# Change in volume per atom and distance to the site's neighbours across niobium-doped crystals

For 8 niobium-doped crystals I calculated the change in volume per atom and distance to the site's neighbours with HSEsol, using the unnamed plane-wave code, and collected the results below.

| crystal | crystal structure | defect | change in volume (%) | mean distance to neighbours (Å) |
|---|---|---|---|---|
| VRu | CsCl type | Nb-doped, cell of 32 atoms | 1.831 | 2.7588 |
| TiIr3 | Cu3Au type | Nb-doped, cell of 32 atoms | 0.485 | 2.7083 |
| TiC | rock salt | Nb-doped, cell of 54 atoms | 0.455 | 2.1643 |
| Ag | fcc | Nb-doped, cell of 27 atoms | 0.263 | 2.8742 |
| TaPd3 | I4/mmm | Nb-doped, cell of 36 atoms | 0.013 | 2.7557 |
| Ta15W | Pm-3m | Nb-doped, cell of 32 atoms | −0.033 | 2.8639 |
| Zr5C3N2 | R-3m | Nb-doped, cell of 30 atoms | −0.969 | 2.2559 |
| ZrB2 | P6/mmm | Nb-doped, cell of 24 atoms | −1.450 | 2.4927 |

Sorting by change in volume per atom tells little about distance to the site's neighbours. The two look unrelated in this set.